## Table of change in volume per atom, gap between filled and empty levels and distance to the site's neighbours for selenium-doped crystals

For 6 selenium-doped crystals we calculated the change in volume per atom, gap between filled and empty levels and distance to the site's neighbours with PBE, using SIESTA 5.4.2, and the results are collected in the following table.

| crystal | crystal structure | defect | change in volume (%) | gap between filled and empty levels (eV) | mean distance to neighbours (Å) |
|---|---|---|---|---|---|
| Na2Te | Pnma | Se-doped, cell of 24 atoms | −2.1 | 1.602 | 3.18 |
| ZnS | R3m | Se-doped, cell of 32 atoms | 1.2 | 2.097 | 2.47 |
| BaAgAs | P6_3/mmc | Se-doped, cell of 24 atoms | 0.5 | 0.000 | 2.85 |
| Li3ClO | Pm-3m | Se-doped, cell of 40 atoms | 1.1 | 0.000 | 2.75 |
| NaLiCl2O8 | Amm2 | Se-doped, cell of 24 atoms | 4.4 | 0.000 | 1.71 |
| HgTe | P3_121 | Se-doped, cell of 24 atoms | −1.3 | 0.255 | 2.85 |

Se-doped Na2Te has the largest distance to the site's neighbours here, 3.18 Å, while Se-doped NaLiCl2O8 has the smallest distance to the site's neighbours, 1.71 Å. As a rule of thumb for this table, the distance to the site's neighbours is smaller in crystals whose change in volume per atom is larger.